Crystals that contain sulfur compared by transverse speed of sound, shear modulus and band gap

Listed are 13 crystals that contain sulfur together with their transverse speed of sound, shear modulus and band gap. The values were calculated in GPAW 26.7.0 with PBE. The mean atomic mass in the table is not a result of the calculations but follows directly from the chemical formula.

```
crystal,transverse speed of sound (km/s),mean atomic mass (u),shear modulus (GPa),band gap (eV)
HfS (WC type),3.058,105.3,94.67,0.00
Ge4Te3S (Pm-3m),2.711,88.2,42.28,0.00
MnS (R-3m),3.107,43.5,41.21,0.70
NaYS2 (R-3m),3.038,44.0,29.39,2.32
LiYS2 (R-3m),2.955,40.0,28.40,1.97
MgCdS2 (R3m),2.344,50.2,18.67,1.86
NaLi4Ag3S4 (P-43m),2.141,41.9,17.22,1.05
Cd4TeS3 (P-43m),1.826,84.2,16.39,0.65
Cd4Te3S (P-43m),1.638,108.1,14.38,0.50
LaYS3 (P3m1),1.749,64.8,13.08,2.14
Hg4Te3S (P-43m),1.270,152.2,11.94,0.00
Ge2Se3S (C2),1.665,69.0,11.18,1.72
KNa2PS4 (I-42m),2.143,30.5,9.05,2.58
```

With 3.107 km/s, MnS shows the highest transverse speed of sound of the set, while Hg4Te3S, with 1.270 km/s, shows the lowest. A tendency can be seen for the shear modulus to be higher in those crystals whose transverse speed of sound is higher. The tendency does not hold for KNa2PS4 and Cd4Te3S. With a transverse speed of sound of 2.143 km/s, KNa2PS4 exceeds Cd4Te3S (1.638 km/s) in this respect, but its shear modulus of 9.05 GPa is lower than that of Cd4Te3S, which is 14.38 GPa. Another case of this kind concerns NaYS2 and Ge4Te3S. The transverse speed of sound of NaYS2 is higher, at 3.038 km/s as opposed to 2.711 km/s, while its shear modulus is lower, with 29.39 GPa for NaYS2 and 42.28 GPa for Ge4Te3S. The 4 crystals that contain tellurium have a mean transverse speed of sound of 1.861 km/s, against 2.467 km/s for the remaining entries.